## Distance to the site's neighbours, substitution energy, maximum gap near the Fermi level and change in volume per atom across point defects in crystals that contain carbon

For 7 point defects in crystals that contain carbon, distance to the site's neighbours, substitution energy, maximum gap near the Fermi level and change in volume per atom were calculated with PBEsol using VASP. The results are tabulated below.

```
crystal  crystal structure                                                                defect  mean distance to neighbours (Å)  substitution energy (eV)  max. gap near the Fermi level (eV)  change in volume (%)
BC2N                  Pmm2                                            Se-doped, cell of 32 atoms                           1.9662                      12.6                                0.25                 9.127
C                     Ia-3                                            Al-doped, cell of 32 atoms                           1.8700                       5.2                                1.47                 5.044
Si3GeC4               P3m1                                            As-doped, cell of 32 atoms                           2.2401                       3.6                                0.25                 4.714
Al4C3                 R-3m  As-doped, +1.5% biaxial strain in the (0001) plane, cell of 28 atoms                           2.3243                       2.6                                0.73                 2.721
SiC               wurtzite                                             B-doped, cell of 36 atoms                           1.9399                       2.2                                1.80                 1.251
SiSn5C6               P31m                                             B-doped, cell of 36 atoms                           2.1747                       0.5                                1.28                 0.762
CaC2                  C2/c                                             N-doped, cell of 24 atoms                           1.1942                      -1.8                                1.38                -2.108
```

The substitution energy is highest for Se-doped BC2N, at 12.6 eV, and lowest for N-doped CaC2, at -1.8 eV. The ranking by substitution energy matches the ranking by change in volume per atom for every crystal.

Energies are given for neutral defects, referenced to the pure elements as the source and sink of atoms.